### Computed lattice parameter a and longitudinal speed of sound for a set of crystals of space group F-43m that contain tellurium

The following table gathers calculated values of the lattice parameter a and longitudinal speed of sound for 7 crystals of space group F-43m that contain tellurium. All of them come from PBEsol calculations carried out in VASP 6.6.1.

```
crystal      a (Å)  longitudinal speed of sound (km/s)
BaSrZnTeO6   8.050                                 5.9
MgZnAl4Te8  11.590                                 3.9
WTeS        10.158                                 3.2
ReTeS       10.031                                 4.0
PtTeS       10.575                                 3.1
HfTeS       10.857                                 3.1
ZnTeO4       8.576                                 5.2
```

If we separate out the 4 crystals that contain sulfur, their mean longitudinal speed of sound comes to 3.4 km/s, while the rest average 5.0 km/s. As a rule, crystals with a larger lattice parameter a tend to have a lower longitudinal speed of sound, though the tendency is not strict. Compare MgZnAl4Te8 with PtTeS. Although MgZnAl4Te8 has the larger lattice parameter a (11.590 Å versus 10.575 Å), its longitudinal speed of sound of 3.9 km/s is higher than that of PtTeS, which is 3.1 km/s.